Screening of single layers by density of states near the Fermi level and work function

We ran LDA calculations in VASP for 8 single layers. The table gives the resulting density of states near the Fermi level and work function for each of them. Before these calculations, all structures had been relaxed with r2SCAN+D3(BJ).

| crystal | DOS within 0.2 eV of the Fermi level (states/eV per atom) | work function (eV) |
|---|---|---|
| ReWS4 | 0.547 | 4.525 |
| Nb2PdS6 | 0.179 | 5.860 |
| NbS2 | 0.910 | 6.330 |
| TiClO | 0.510 | 5.381 |
| NbW2S6 | 0.343 | 6.020 |
| TaMo3Se8 | 0.419 | 5.583 |
| NbMoS4 | 0.532 | 6.268 |
| Zr2Te3Se | 0.201 | 5.207 |

Sorting by work function leaves the density of states near the Fermi level without a clear pattern. Among these crystals, NbS2 has the highest density of states near the Fermi level, at 0.910 states/eV per atom, while Nb2PdS6 has the lowest density of states near the Fermi level, at 0.179 states/eV per atom.